**Maximum shift of a host atom, outward shift of the neighbours and density of states near the Fermi level for point defects in crystals that contain aluminium**

Calculations with PBE in Quantum ESPRESSO supplied the maximum shift of a host atom, outward shift of the neighbours and density of states near the Fermi level shown here for 7 point defects in crystals that contain aluminium.

```
crystal,crystal structure,defect,max. shift of a host atom (Å),mean outward shift of neighbours (Å),DOS within 0.4 eV of the Fermi level (states/eV per atom)
Ti2AlN,P6_3/mmc,"N vacancy, cell of 31 atoms",0.058,0.057,0.560
Nb2AlC,P6_3/mmc,"Al vacancy, cell of 31 atoms",0.074,-0.012,0.470
Al4CuRh,I422,"Al-on-Cu antisite, cell of 24 atoms",0.123,0.074,0.421
Al4CuRu,R-3m,"Cu-on-Ru antisite, cell of 24 atoms",0.036,0.026,0.401
SrAl4,I4/mmm,"Al vacancy (4-fold site), cell of 24 atoms",0.263,-0.263,0.337
Al6NiRh2Ru3,Immm,"Ru vacancy (14-fold site), cell of 23 atoms",0.059,-0.017,0.318
Al2AgPd,Heusler,"Al vacancy, cell of 31 atoms",0.156,-0.033,0.254
```

In general, a larger outward shift of the neighbours goes with a higher density of states near the Fermi level in this table. The Al-on-Cu antisite in Al4CuRh and the N vacancy in Ti2AlN run against this tendency: the Al-on-Cu antisite in Al4CuRh has the larger outward shift of the neighbours of the two (0.074 Å against 0.057 Å), yet its density of states near the Fermi level is lower (0.421 states/eV per atom against 0.560 states/eV per atom).